**Crystals of space group Imm2 that contain nitrogen: lattice parameter a and density**

The table lists the lattice parameter a and density of 9 crystals of space group Imm2 that contain nitrogen. All values were calculated with PET-MAD-S 1.6+D3(BJ) in UPET 0.3.1.

```
crystal      a (Å)  density (g/cm³)
Y2Sc3Ga2N7  3.1823            5.578
AgNO2       3.1507            4.923
AlB2N3      2.7139            3.498
Y2Sc3Al2N7  3.1330            4.840
YScGaN3     3.1868            5.758
InB3N4      2.6733            3.634
InB7N8      2.6133            3.021
Y2Sc3In2N7  3.2861            6.057
AlGa2N3     3.1397            5.265
```

The density of Y2Sc3In2N7 is the highest in this set, at 6.057 g/cm³. At the other end, InB7N8 has a density of 3.021 g/cm³. There is a tendency for lattice parameter a and density to move in the same direction. Crystals with a larger lattice parameter a mostly show a higher density. The trend does not hold for AgNO2 and AlGa2N3. AgNO2 has a larger lattice parameter a than AlGa2N3 (3.1507 Å and 3.1397 Å). Its density of 4.923 g/cm³ is still lower than the 5.265 g/cm³ of AlGa2N3. Consider Y2Sc3Al2N7 4.840 g/cm³, Y2Sc3Ga2N7 5.578 g/cm³, Y2Sc3In2N7 6.057 g/cm³. Here one element is replaced by the next one down its group, and the density increases every time. Averaged over the 3 crystals that contain boron, the density is 3.384 g/cm³. Averaged over the rest, it is 5.404 g/cm³.